### Poisson's ratio and elastic constant C12 for a set of crystals of space group R-3m that contain nitrogen

For each of 10 crystals of space group R-3m that contain nitrogen, the table gives Poisson's ratio and elastic constant C12. Values are results of MACE-MPA-0 calculations carried out with MACE.

```
crystal     Poisson's ratio  C12 (GPa)
VCoN2                0.4043     203.64
ZrHf2Nb2N5           0.3269     192.99
CrMoN2               0.3237     172.38
AlGa2In2N5           0.2737     142.46
AlIn4N5              0.2779     139.35
YSc2AlN4             0.2365     121.78
YSc2GaN4             0.2701     117.16
Sc4GaN5              0.2290     113.52
YSc2InN4             0.2469     111.24
Sc4InN5              0.2179     104.01
```

Crystals with a higher elastic constant C12 tend to have a higher Poisson's ratio as well, though not in every case. A counterexample is AlGa2In2N5 against AlIn4N5: its elastic constant C12 is higher (142.46 GPa against 139.35 GPa), but its Poisson's ratio of 0.2737 is lower than the 0.2779 of AlIn4N5. Splitting the table by whether the crystals contain scandium gives mean Poisson's ratios of 0.2401 for those 5 crystals and 0.3213 for the others.